# Overview of elastic constant C11 and Young's modulus for crystals of three elements

You'll find 10 crystals of three elements listed below together with their elastic constant C11 and Young's modulus, each calculated with PET-OMAD-S using UPET 0.3.1.

\begin{tabular}{lrrr}
\hline
crystal & structure & C11 (GPa) & Young's modulus (GPa) \\
\hline
K4PBr & R-3m & 22.5 & 17 \\
Ge5Sn2Pb3 & R3m & 70.0 & 44 \\
Zn5CdTe6 & P3m1 & 73.4 & 55 \\
Li2InPt & F-43m & 87.1 & 58 \\
Ge2Sn3C & I-4m2 & 113.7 & 76 \\
GaAgO2 & P6\_3/mmc & 232.7 & 124 \\
NbWO4 & I-4m2 & 713.3 & 194 \\
SiSn3C4 & P-43m & 227.1 & 220 \\
HfV3C4 & Pm-3m & 571.9 & 419 \\
V2WC3 & P-62c & 543.0 & 495 \\
\hline
\end{tabular}

Broadly, the higher the elastic constant C11, the higher the Young's modulus, though the rule is not strict. NbWO4 goes against this: its elastic constant C11 is higher than that of V2WC3 (713.3 GPa against 543.0 GPa), yet its Young's modulus is lower (194 GPa against 495 GPa). NbWO4 has the highest elastic constant C11 in the table, at 713.3 GPa, and K4PBr the lowest, at 22.5 GPa.